### Films that contain phosphorus compared by work function and density of states near the Fermi level

Calculated values of work function and density of states near the Fermi level for 14 films that contain phosphorus are collected in the table. The calculations used r2SCAN in the unnamed code. The crystal structures were relaxed beforehand with another method, PBEsol.

```
crystal,crystal structure,film,work function (eV),DOS within 0.2 eV of the Fermi level (states/eV per atom)
LuNi4P2(001),P4_2/mnm,5.3 Å,4.22,0.893
TaWMoP3(010),Amm2,8.1 Å,4.47,0.692
BaMn2P2(101),I4/mmm,3.6 Å,3.69,0.566
LaIrP(110),I4_1md,4.4 Å,2.82,0.564
Mo3P2C(10-10),R32,7.8 Å,4.37,0.548
Ge2As3P5(11-20),–,"9 Å, Ge at the surface",4.89,0.519
Ni2AsP(010),C2/m,7.0 Å,4.95,0.435
Mn4P3Te(100),–,"10 Å, Te at the surface",4.35,0.378
MgNi2P(100),Pnma,16.0 Å,3.43,0.373
Ni5P8S2(001),–,"14 Å, S at the surface",5.11,0.348
Ni5P8Se2(001),–,"14 Å, Se at the surface",4.85,0.335
Ni6Ge2P(10-10),P-62m,21.2 Å,4.84,0.309
ScP(11-20),P6_3/mmc,9.2 Å,4.25,0.188
AlB2PN2(100),Imm2,6.4 Å,4.24,0.076
```

The density of states near the Fermi level is highest for LuNi4P2(001) (0.893 states/eV per atom) and lowest for AlB2PN2(100) (0.076 states/eV per atom). The density of states near the Fermi level does not follow the work function in any clear way across these crystals. LuNi4P2(001) and AlB2PN2(100) have nearly the same work function, 4.22 eV and 4.24 eV, yet clearly different values of density of states near the Fermi level: 0.893 states/eV per atom and 0.076 states/eV per atom.